Calculated values of change in volume per atom and distance to the site's neighbours follow for 8 point defects in crystals that contain zinc. Method: LDA. Program: SIESTA.

| crystal | crystal structure | defect | change in volume (%) | mean distance to neighbours (Å) |
|---|---|---|---|---|
| ZnSnSb2 | I-42d | 25% Al | -2.876 | 2.6584 |
| MgZnO2 | P3m1 | 16.7% Al | 0.310 | 1.8709 |
| ZnO | wurtzite | 25% N | -0.315 | 1.9420 |
| Zn3Cd2Te5 | I-4m2 | 10% I | 2.818 | 2.8824 |
| MgZnSe2 | P3m1 | 16.7% Sb | 2.920 | 2.7511 |
| ZnCdTe2 | P-4m2 | 25% Bi | 4.990 | 3.0153 |
| CdZnS2 | Cmc2_1 | 25% Sb, −2% biaxial strain in the (10-10) plane | 0.437 | 2.7564 |
| ZnS | P6_3mc | 25% Al, +0.5% biaxial strain in the (0001) plane | -0.138 | 2.2818 |

ZnCdTe2 with 25% Bi has the largest change in volume per atom in the table, at 4.990 %. ZnSnSb2 with 25% Al has the smallest, at -2.876 %. The trend is positive. Crystals whose change in volume per atom is larger usually show a larger distance to the site's neighbours. Compare MgZnO2 with 16.7% Al and ZnSnSb2 with 25% Al. Change in volume per atom: 0.310 % and -2.876 %. Distance to the site's neighbours: 1.8709 Å and 2.6584 Å. So MgZnO2 with 16.7% Al has the larger change in volume per atom but the smaller distance to the site's neighbours. Mean change in volume per atom: 2.748 % for the 3 crystals that contain cadmium, -0.020 % for the rest.